Here you will find 6 point defects in crystals that contain germanium, each with its defect formation energy and gap between filled and empty levels. None of these values are measured. They come from PBE+D3 calculations run in CP2K.

\begin{tabular}{lrrrr}
\hline
crystal & crystal structure & defect & defect formation energy (eV) & gap between filled and empty levels (eV) \\
\hline
SiGeO4 & Pc & O vacancy (site 1 of 4), cell of 23 atoms & 3.6 & 4.35 \\
SiGeSn2O8 & C2/m & O vacancy (next to 1 Ge, 1 Si and 1 Sn), cell of 35 atoms & 3.4 & 1.50 \\
GeO2 & P4\_2/mnm & O vacancy, cell of 23 atoms & 4.3 & 1.12 \\
GeSeS & P3m1 & Se-on-S antisite (site 1 of 2), cell of 24 atoms & 0.2 & 0.00 \\
Ge3N4 & P31c & Cu interstitial, cell of 29 atoms & 2.7 & 0.00 \\
ZnGeP2 & I-42d & Zn vacancy, cell of 31 atoms & 3.1 & 0.00 \\
\hline
\end{tabular}

As a rule, the defect formation energy is higher where the gap between filled and empty levels is larger. This is a tendency, not a strict law. Compare the O vacancy in SiGeO4 with the O vacancy in GeO2. Although the O vacancy in SiGeO4 has the larger gap between filled and empty levels (4.35 eV, against 1.12 eV), its defect formation energy of 3.6 eV is lower than the 4.3 eV of the O vacancy in GeO2. The defect formation energy ranges from 0.2 eV for the Se-on-S antisite in GeSeS to 4.3 eV for the O vacancy in GeO2. Averaging the defect formation energy over the 3 crystals that contain oxygen gives 3.8 eV. The same average over the other crystals gives 2.0 eV.